**Crystals of space group I4/mcm that contain oxygen compared by band gap, volume per atom, density and formation energy**

Calculations with r2SCAN, run in the unnamed code, supplied the band gap, volume per atom, density and formation energy of the 13 crystals of space group I4/mcm that contain oxygen collected in the table below.

```
crystal,band gap (eV),volume per atom (Å³),density (g/cm³),formation energy (eV/atom)
LaScO3,3.749,13.2,5.839,-3.7929
SrHfO3,4.701,13.7,7.628,-3.6469
SrZrO3,4.232,13.9,5.413,-3.5871
LuScO3,3.463,12.1,7.365,-3.5529
LaTiO3,0.000,12.2,6.397,-3.5043
SrTiO3,2.311,11.9,5.114,-3.4589
ScAlO3,3.223,9.3,4.267,-3.3870
HfPbO3,2.636,13.9,10.356,-2.7490
ScBiO3,1.291,13.0,7.720,-2.4029
AlInO3,1.385,9.9,6.387,-2.3767
AlBiO3,2.053,10.7,8.810,-2.2251
SrRuO3,0.000,12.1,6.480,-2.0482
GaBiO3,1.785,11.5,9.426,-1.5710
```

Replacing a single element with the next one down its group of the periodic table raises the band gap at every step: SrTiO3 2.311 eV, SrZrO3 4.232 eV, SrHfO3 4.701 eV. The band gap and the formation energy tend to pull in opposite directions: where the band gap is larger, the formation energy is usually lower. The trend does not always hold. AlBiO3 has a larger band gap than LaTiO3 (2.053 eV against 0.000 eV), yet its formation energy is higher: -2.2251 eV/atom compared with -3.5043 eV/atom.